**Point defects in crystals that contain oxygen: distance to the site's neighbours and change in volume per atom**

Calculations with PBEsol in Quantum ESPRESSO gave the distance to the site's neighbours and change in volume per atom listed here. The table holds 10 point defects in crystals that contain oxygen.

| crystal | crystal structure | defect | mean distance to neighbours (Å) | change in volume (%) |
|---|---|---|---|---|
| BaSnO3 | cubic perovskite | 25% Fe | 1.98 | -3.32 |
| WMoO6 | P4mm | V-doped, cell of 32 atoms | 1.82 | -0.59 |
| MgNb2O6 | P-42_1m | W-doped, cell of 36 atoms | 1.95 | -0.20 |
| LaYO3 | P3m1 | 11.1% N | 2.30 | 0.31 |
| Sr2Cu3Br2O4 | I4/mmm | 25% N | 1.84 | 0.76 |
| SrTiO3 | Amm2 | 16.7% Nb | 1.97 | 1.56 |
| Cu2O | P4_2/nnm | 12.5% F, +1.2% biaxial strain in the (001) plane | 1.99 | 2.76 |
| TiO2 | Pnma | 12.5% F | 2.03 | 3.44 |
| Na6S2ClO8F | Fm-3m | Sr-doped, cell of 36 atoms | 2.48 | 4.08 |
| La2O3 | P-3m1 | 16.7% Si | 3.31 | 16.03 |

The largest distance to the site's neighbours in the table belongs to La2O3 with 16.7% Si. The smallest belongs to V-doped WMoO6. Sort the crystals by distance to the site's neighbours. The change in volume per atom then mostly rises along the list. So a larger distance to the site's neighbours tends to go with a larger change in volume per atom. BaSnO3 with 25% Fe and Sr2Cu3Br2O4 with 25% N are one exception. The distance to the site's neighbours of BaSnO3 with 25% Fe is larger (1.98 Å against 1.84 Å). But its change in volume per atom is smaller (-3.32 % against 0.76 %). A further exception is LaYO3 with 11.1% N compared with SrTiO3 with 16.7% Nb. LaYO3 with 11.1% N has a larger distance to the site's neighbours (2.30 Å vs. 1.97 Å), but its change in volume per atom is smaller (0.31 % vs. 1.56 %).